### Computed values for sheets that contain cadmium: minimum direct gap and mean nearest-neighbour distance

Each row of the table is one of 8 sheets that contain cadmium. The minimum direct gap and mean nearest-neighbour distance are given for each. The calculations used WC and were run in SIESTA.

| crystal | minimum direct gap (eV) | mean nearest-neighbour distance (Å) |
|---|---|---|
| Zn3CdO4 | 2.294 | 1.983 |
| Mg3CdO4 | 2.639 | 2.007 |
| CdSn3O4 | 1.881 | 2.191 |
| CdCl2 | 4.227 | 2.635 |
| CdHgBr4 | 2.570 | 2.791 |
| CdIBr | 2.779 | 2.867 |
| CdI2 | 2.752 | 2.990 |
| CdBi2Te4 | 1.124 | 3.038 |

Which crystal has the largest mean nearest-neighbour distance? It is CdBi2Te4, at 3.038 Å. The smallest belongs to Zn3CdO4, at 1.983 Å. In this table, knowing the mean nearest-neighbour distance of a crystal tells you little about its minimum direct gap. The two are not clearly linked.